Using SevenNet 0.13.0 with SevenNet-l3i5, we calculated the elastic constant C13, formation energy, Debye temperature and elastic constant C44 of 16 crystals that contain carbon. The results are tabulated here.

```
crystal      structure  C13 (GPa)  formation energy (eV/atom)  elastic Debye temperature (K)  C44 (GPa)
Si5SnC6           P31m      81.60                       -0.05                            796        102
Mo2AlC           P-6m2     149.05                       -0.13                            454         54
Hf2TaNb2C5         R3m     184.61                       -0.77                            562        186
Ti3Nb3Si2C4       P3m1     136.28                       -0.74                            587        114
TaNbC2          P4/mmm     136.15                       -0.58                            569        117
TaWC               R3m     172.48                       -0.24                            273         52
Ti2NbCN2          I4mm     137.58                       -1.26                            750        128
NbAlWC           P-6m2     135.36                       -0.29                            372         71
Ti4P2C           P-62m     115.18                       -1.17                            571        107
TiMoC              R3m     149.67                       -0.48                            433         52
Nb2AlCN2          I4mm     199.50                       -0.79                            627         99
VSiC2           P6_3mc     183.99                        0.02                            618         44
Nb8C5             R-3m     135.13                       -0.51                            469         80
NbSi7C8           P3m1      98.74                       -0.18                            788         72
NbCrC             P3m1     180.67                       -0.15                            391         40
Zr2TaC2N         P-3m1     173.19                       -1.14                            548        148
```

With 0.02 eV/atom, the formation energy of VSiC2 is the highest in the set. At the other end, Ti2NbCN2 has -1.26 eV/atom. A higher formation energy mostly goes with a lower elastic constant C44, though not in every case. This does not hold for Si5SnC6 and TiMoC: Si5SnC6 has the higher formation energy (-0.05 eV/atom against -0.48 eV/atom), but its elastic constant C44 is higher (102 GPa against 52 GPa). The trend is also broken by Hf2TaNb2C5, whose formation energy (-0.77 eV/atom) is higher than that of Ti4P2C (-1.17 eV/atom) but whose elastic constant C44 (186 GPa) is higher than the 107 GPa found for Ti4P2C. On average, formation energy is -1.06 eV/atom for the 3 crystals that contain nitrogen and -0.41 eV/atom for the rest.